Maximum shift of a host atom, outward shift of the neighbours and defect formation energy of point defects in crystals that contain antimony

Here you find 10 point defects in crystals that contain antimony, each with its maximum shift of a host atom, outward shift of the neighbours and defect formation energy. These numbers come from PET-OMat-S calculations run in UPET.

| crystal | crystal structure | defect | max. shift of a host atom (Å) | mean outward shift of neighbours (Å) | defect formation energy (eV) |
|---|---|---|---|---|---|
| Ga2SbAs | P-4m2 | Sb vacancy, cell of 31 atoms | 0.7 | -0.446 | 2.2 |
| AlSb | zinc blende | Al vacancy, cell of 53 atoms | 0.3 | -0.258 | 2.1 |
| Nb2MnCoSb2 | R3m | Nb vacancy (10-fold site), cell of 23 atoms | 0.1 | -0.008 | 1.8 |
| Al4InSb5 | R3m | Al vacancy (site 4 of 4), cell of 29 atoms | 2.1 | -0.520 | 1.7 |
| Ga2SbP | P3m1 | Ga vacancy (next to 1 P and 3 Sb), cell of 35 atoms | 0.5 | -0.368 | 1.5 |
| Mg4InSb | R-3m | Mg-on-In antisite, cell of 24 atoms | 0.0 | -0.006 | 1.2 |
| Ga4In2Sb5P | Pm | Sb-on-In antisite (next to 1 P and 3 Sb), cell of 24 atoms | 0.5 | 0.103 | 1.2 |
| Ga2In4SbAs5 | P3m1 | Sb-on-As antisite (site 1 of 5), cell of 36 atoms | 0.1 | 0.129 | 0.1 |
| Ag3Sb | Pmmn | Ag vacancy (site 1 of 2), cell of 31 atoms | 0.1 | -0.026 | 0.1 |
| InPd2Sb | P4/mmm | Pd-on-In antisite, cell of 32 atoms | 0.3 | 0.100 | -0.2 |

On the whole, a higher defect formation energy tends to come with a smaller outward shift of the neighbours. An exception: the Al vacancy in AlSb has a defect formation energy of 2.1 eV and the Al vacancy in Al4InSb5 one of 1.7 eV, so the defect formation energy of the Al vacancy in AlSb is higher. Even so, the outward shift of the neighbours of the Al vacancy in AlSb (-0.258 Å) is larger than that of the Al vacancy in Al4InSb5 (-0.520 Å). The largest outward shift of the neighbours in the table belongs to the Sb-on-As antisite in Ga2In4SbAs5, with 0.129 Å, and the smallest to the Al vacancy in Al4InSb5, with -0.520 Å. All defects here are neutral. Their energies refer to atoms exchanged with the pure elements.